Results of a calculation of densities for crystals of two elements

We calculated the densities of 11 crystals of two elements with r2SCAN+D4 as implemented in VASP 6.6.1, and the table that follows reports the values obtained. The mean atomic mass in the table is not a result of the calculations but follows directly from the chemical formula.

```
crystal             mean atomic mass (u)  density (g/cm³)
LiF (wurtzite)                        13             2.22
GaSb (zinc blende)                    96             5.59
TaN (P6/mmm)                          97            14.06
CoO (rock salt)                       37             6.71
ZrB2 (P6/mmm)                         38             6.12
Ti3In (Fm-3m)                         65             6.00
CuF2 (rutile)                         34             5.08
PtSe (zinc blende)                   137            10.23
HgTe (zinc blende)                   164             7.74
SnO (P4/nmm)                          67             6.46
PbSe (rock salt)                     143             8.16
```

As a rule, though not without exceptions, the crystals with a higher mean atomic mass are also those with a higher density. One pair that departs from this trend is GaSb and CoO. Although the mean atomic mass of GaSb is higher (96 u compared with 37 u), its density of 5.59 g/cm³ is lower than the 6.71 g/cm³ found for CoO. Even with its heavier atoms, GaSb ends up less dense than CoO. The volume per atom of GaSb is 28.46 Å³, compared with 9.27 Å³ for CoO, and as density equals mean atomic mass divided by volume per atom, this explains the difference. The density of TaN, 14.06 g/cm³, is the highest in the set, whereas that of LiF, 2.22 g/cm³, is the lowest.